This brief records the mean nearest-neighbour distance and minimum direct gap calculated for 10 crystals of three elements. All values came from PBEsol calculations run in VASP.

| crystal | structure | mean nearest-neighbour distance (Å) | minimum direct gap (eV) |
|---|---|---|---|
| TiSnS4 | P-4m2 | 2.44 | 0.287 |
| Al3In2Sb5 | R3m | 2.70 | 0.562 |
| TiSn5N8 | F-43m | 2.07 | 1.083 |
| Ga5InP6 | R3 | 2.37 | 1.176 |
| SrCaTe2 | R-3m | 3.20 | 2.379 |
| HfSnO4 | Cm | 1.99 | 2.893 |
| ZnSiO3 | R32 | 1.84 | 3.575 |
| KAsO2 | Pbcm | 1.98 | 3.744 |
| BaZn2F6 | P-3m1 | 2.11 | 4.186 |
| Sc2Si2O7 | P2_1/m | 1.70 | 4.618 |

Of all entries, Sc2Si2O7 gave the largest minimum direct gap (4.618 eV) and TiSnS4 the smallest (0.287 eV). In general, the mean nearest-neighbour distance was smaller where the minimum direct gap was larger. Against this, SrCaTe2 had a larger minimum direct gap than TiSnS4 (2.379 eV and 0.287 eV), while its mean nearest-neighbour distance was larger (3.20 Å and 2.44 Å).